## Crystals of space group Pmm2 that contain oxygen: band gaps

This report covers 12 crystals of space group Pmm2 that contain oxygen. Their band gaps were obtained from revTPSS calculations carried out with VASP. The crystal structures were relaxed beforehand with PBE, a different method from the one used for these values. The mean atomic mass is not a calculated property here. It is taken straight from the composition given by the formula.

```
crystal	mean atomic mass (u)	band gap (eV)
HfNbPb2O6	78.2	0.00
HfTiPb2O6	73.7	2.41
HfTi2Pb3O9	69.3	2.20
TiSnPb2O6	67.7	2.01
ZrTiPb2O6	64.9	2.38
ZrTi2Pb3O9	63.5	2.25
Ta2O5	63.1	2.02
ZrHf2TaO8	63.1	0.00
Ba2TiSnO6	53.7	1.84
ZrHf2VO8	52.3	0.00
Sr2ZrTiO6	41.0	2.60
Nb2O5	38.0	1.42
```

Of the crystals in the table, 7 contain titanium. Their mean band gap is 2.24 eV, while the others have a mean of 0.69 eV. We looked for a trend between the band gap and the mean atomic mass here and found none worth stating.